### Crystals that contain germanium: minimum direct gaps

For 13 crystals that contain germanium, minimum direct gaps were computed. The method was PBE0, and the program was PySCF. The table shows the results. These calculations start from structures relaxed with another method, PBEsol. The mean atomic mass is not a calculated result. It follows from the formula.

```
crystal         minimum direct gap (eV)  mean atomic mass (u)
GeO2 (rutile)                     3.952                    35
ZrGeO4 (Cmmm)                     3.624                    38
Si5Ge (P3m1)                      2.822                    36
Si2Ge (P-3m1)                     2.642                    43
Si5Ge3 (Cm)                       2.222                    45
Si3Ge (P-4m2)                     2.156                    39
Si5Ge3 (P3m1)                     2.035                    45
SiGe (P-6m2)                      1.837                    50
SiGe (I-4m2)                      1.828                    50
Si3Ge5 (P-43m)                    1.689                    56
SiGe (P6_3mc)                     1.672                    50
SiGe7 (P3m1)                      1.218                    67
GeSnTe2 (R-3m)                    1.049                   112
```

Crystals with a larger minimum direct gap mostly have a lower mean atomic mass. Compare ZrGeO4 and Si5Ge. For ZrGeO4, the minimum direct gap is 3.624 eV, for Si5Ge it is 2.822 eV. So the minimum direct gap of ZrGeO4 is larger. But the mean atomic mass of ZrGeO4, 38 u, is higher than that of Si5Ge, 36 u. GeO2 has the largest minimum direct gap in the table, 3.952 eV. The smallest minimum direct gap belongs to GeSnTe2, with 1.049 eV. The crystals that contain silicon number 10. Their minimum direct gap is 2.012 eV on average, against 2.875 eV for the others.